## Calculated values of minimum optical phonon frequency, maximum zone-centre phonon frequency without LO shift and band gap across crystals that contain gallium

Below we give the minimum optical phonon frequency, maximum zone-centre phonon frequency without LO shift and band gap for 8 crystals that contain gallium, as calculated with r2SCAN in the unnamed code.

```
crystal,structure,min. optical phonon at Γ (cm⁻¹),"max. phonon at Γ, no LO shift (cm⁻¹)",band gap (eV)
Ba2TaGaO6,Fm-3m,131.95,789,4.46
Al2GaN3,P6_3mc,92.62,866,3.76
GaN,R3m,90.29,724,2.24
AlGaAs2N4,P3m1,-27.30,857,0.24
GaIn2As2N,I-4m2,59.47,418,0.00
AlGaAu,half-Heusler,158.79,231,0.00
Ga3Ag2,P-3m1,43.52,163,0.00
AlGaAsN,P3m1,91.14,676,0.00
```

Al2GaN3 and AlGaAs2N4 show that a similar maximum zone-centre phonon frequency without LO shift (866 cm⁻¹, 857 cm⁻¹) does not imply a similar band gap (3.76 eV, 0.24 eV). The maximum zone-centre phonon frequency without LO shift and the band gap follow a common trend: where the maximum zone-centre phonon frequency without LO shift is higher, the band gap is usually larger too. Al2GaN3 and Ba2TaGaO6 illustrate a departure: the maximum zone-centre phonon frequency without LO shift is 866 cm⁻¹ for Al2GaN3 and 789 cm⁻¹ for Ba2TaGaO6, but the band gap of Al2GaN3 (3.76 eV) is smaller than that of Ba2TaGaO6 (4.46 eV). The 3 crystals that contain arsenic have a mean band gap of 0.08 eV, and the remaining ones a mean band gap of 2.09 eV. Where the table gives a negative phonon frequency, the frequency is imaginary, and the structure is not stable in this form.